Estimated Vickers hardness, mean nearest-neighbour distance and bulk modulus of crystals that contain aluminium

Here we give calculated estimated Vickers hardness, mean nearest-neighbour distance and bulk modulus for 7 crystals that contain aluminium. All values come from SevenNet-l3i5 runs in SevenNet 0.13.0.

| crystal | estimated Vickers hardness (GPa) | mean nearest-neighbour distance (Å) | bulk modulus (GPa) |
|---|---|---|---|
| AlGa3In2Sb6 (Cm) | 2.4 | 2.7226 | 33.2 |
| Al2Ga2InSb5 (C2) | 2.5 | 2.7065 | 36.6 |
| Al5GaSbAs5 (Pm) | 4.4 | 2.5061 | 60.5 |
| Al4InP5 (R3m) | 5.8 | 2.3934 | 74.4 |
| AlIn3N4 (P-43m) | 9.0 | 2.0234 | 143.1 |
| AlB3P4 (P-43m) | 12.9 | 2.0052 | 186.9 |
| GaAl3N4 (P-43m) | 16.1 | 1.9125 | 189.3 |

Sorted by bulk modulus, the crystals fall in exactly the same order as sorted by estimated Vickers hardness. Taken as a group, the 3 crystals that contain antimony have a mean bulk modulus of 43.4 GPa, while the others have one of 148.4 GPa.